Here are 10 beryllium-doped crystals with their distance to the site's neighbours and gap between filled and empty levels, all calculated with HSE06 in the unnamed plane-wave code.

| crystal | crystal structure | defect | mean distance to neighbours (Å) | gap between filled and empty levels (eV) |
|---|---|---|---|---|
| B | R-3m | Be-doped, cell of 48 atoms | 1.8374 | 0.52 |
| MgO2 | Pa-3 | Be-doped, cell of 48 atoms | 1.9086 | 6.52 |
| Mg2CdSeS2 | Cmc2_1 | Be-doped, cell of 36 atoms | 2.2061 | 3.35 |
| LiO | P6_3/mmc | Be-doped, cell of 32 atoms | 1.8834 | 2.47 |
| Ga2O3 | C2/m | Be-doped, cell of 40 atoms | 1.6945 | 2.25 |
| ZnTe | zinc blende | Be-doped, cell of 32 atoms | 2.4811 | 2.28 |
| Al4Ga2As3P3 | P3m1 | Be-doped, cell of 48 atoms | 2.2522 | 0.00 |
| SiO2 | P3_221 | Be-doped, cell of 27 atoms | 1.5839 | 2.25 |
| ZnS | wurtzite | Be-doped, cell of 36 atoms | 2.1576 | 3.47 |
| SnS | Pnma | Be-doped, cell of 32 atoms | 2.0325 | 1.42 |

Be-doped MgO2 has the largest gap between filled and empty levels in the table, 6.52 eV, and Be-doped Al4Ga2As3P3 the smallest, 0.00 eV. The gap between filled and empty levels tells you little about the distance to the site's neighbours here. The two show no clear link in this table.